The table below gives the maximum shift of a host atom, outward shift of the neighbours, defect formation energy and maximum gap near the Fermi level of 11 point defects in crystals that contain indium, all calculated with r2SCAN in VASP 6.6.1.

```
crystal,crystal structure,defect,max. shift of a host atom (Å),mean outward shift of neighbours (Å),defect formation energy (eV),max. gap near the Fermi level (eV)
Sc2AlInN4,Pmm2,"N vacancy (site 1 of 4), cell of 31 atoms",0.368,0.02,3.0,1.18
Al2GaInN4,I-4,"Ga vacancy, cell of 39 atoms",0.275,0.27,7.2,1.29
GaInP2,P3m1,"P-on-In antisite, cell of 36 atoms",0.255,-0.10,2.1,0.41
LuScAlInO6,R3,"In-on-Al antisite, cell of 40 atoms",0.226,0.18,4.0,4.05
In4SbP3,P-43m,"P-on-Sb antisite, cell of 32 atoms",0.183,-0.18,-0.6,0.43
AlGa4In3P8,Pm,"Ga-on-In antisite (site 1 of 3), cell of 32 atoms",0.138,-0.13,-0.3,1.44
Al3InSb2AsP,Pmm2,"Al-on-In antisite, cell of 32 atoms",0.138,-0.14,-0.3,0.89
AlInP2,P-4m2,"P-on-In antisite, cell of 32 atoms",0.098,-0.09,2.8,0.71
Y2ScInN4,I-4m2,"Y-on-Sc antisite, cell of 32 atoms",0.086,0.06,0.2,1.24
Sc3InN4,I4/mmm,"Sc-on-In antisite, cell of 32 atoms",0.054,-0.05,-4.8,0.91
YSc2InN4,P2/m,"In-on-Y antisite, cell of 32 atoms",0.047,-0.02,4.1,1.38
```

The outward shift of the neighbours is largest for the Ga vacancy in Al2GaInN4, at 0.27 Å, and smallest for the P-on-Sb antisite in In4SbP3, at -0.18 Å. If you compare two crystals, the one with the higher defect formation energy usually has the larger outward shift of the neighbours as well. The Ga-on-In antisite in AlGa4In3P8 has a higher defect formation energy than the Sc-on-In antisite in Sc3InN4 (-0.3 eV against -4.8 eV), but its outward shift of the neighbours, -0.13 Å, is smaller than that of the Sc-on-In antisite in Sc3InN4, -0.05 Å. Averaged over the 5 crystals that contain phosphorus, the outward shift of the neighbours is -0.13 Å. For the others it is 0.08 Å. All defects here are neutral, with energies given for exchange of atoms with the pure elements.